This table collects calculated work function and surface energy for 12 films with (110) faces, obtained with PBE in VASP 6.6.1.

| crystal | crystal structure | film | work function (eV) | surface energy (J/m²) |
|---|---|---|---|---|
| ZrN(110) | rock salt | 13.0 Å | 2.9 | 2.6 |
| HfTiNi2Sn2(110) | Pmn2_1 | 7.6 Å | 4.0 | 2.0 |
| InBi(110) | zinc blende | 12.1 Å | 4.1 | 0.3 |
| Ti2Nb5(110) | C2/m | 13.5 Å | 4.1 | 2.1 |
| Ag(110) | fcc | 4.4 Å | 4.3 | 0.9 |
| Ga2Au(110) | antifluorite | 6.6 Å | 4.3 | 0.6 |
| Sn(110) | I4_1/amd | 4.2 Å | 4.4 | 0.4 |
| ReWB(110) | Fmmm | 6.1 Å | 4.4 | 3.2 |
| Ta(110) | bcc | 20.9 Å | 4.7 | 2.4 |
| Fe(110) | bcc | 4.0 Å | 4.8 | 2.4 |
| CoPt(110) | P4/mmm | 9.5 Å | 5.0 | 2.2 |
| CuAuPtRu(110) | Pmm2 | 4.5 Å | 5.2 | 1.4 |

Among these crystals, the surface energy is highest for ReWB(110) (3.2 J/m²) and lowest for InBi(110) (0.3 J/m²). Comparing the work function with the surface energy across the table reveals no clear pattern.